Table of ionisation energy, energy above the bulk and mean nearest-neighbour distance for sheets that contain cadmium

The table below lists the ionisation energy, energy above the bulk and mean nearest-neighbour distance of 14 sheets that contain cadmium, all calculated with rev-vdW-DF2 in VASP 6.6.1.

| crystal | form | ionisation energy (eV) | energy above the bulk (J/m²) | mean nearest-neighbour distance (Å) |
|---|---|---|---|---|
| CdBr2 | 3 layers | 7.3 | 0.2 | 2.8026 |
| CdPb3O4 | single layer | 4.2 | 0.3 | 2.3032 |
| CdCoCl4 | 2 layers | 6.6 | 0.2 | 2.4789 |
| CdNi2Br6 | single layer | 6.3 | 0.2 | 2.5669 |
| Zn3CdCl8 | single layer | 8.0 | 0.2 | 2.4976 |
| CdPbO2 | single layer | 4.1 | 0.3 | 2.2485 |
| CdPbBr4 | single layer | 6.9 | 0.2 | 2.8561 |
| Cd3Br4Cl2 | 2 layers | 7.5 | 0.2 | 2.7235 |
| CdPSe3 | single layer | 5.8 | 0.3 | 2.3397 |
| CdSnCl4 | 2 layers | 7.0 | 0.2 | 2.6988 |
| CdCl2 | 3 layers | 8.1 | 0.2 | 2.6560 |
| CdI2 | 3 layers | 6.4 | 0.2 | 3.0114 |
| MnCdCl4 | 2 layers | 6.5 | 0.2 | 2.5585 |
| CdSnP2S6 | 3 layers | 5.8 | 0.3 | 2.1999 |

Energy above the bulk and ionisation energy tend to move in opposite directions here. The crystals with a higher energy above the bulk mostly show a lower ionisation energy. The highest ionisation energy belongs to CdCl2 (8.1 eV), the lowest to CdPbO2 (4.1 eV). 3 of the crystals contain lead. Their ionisation energy averages 5.1 eV, while the others come to 6.8 eV.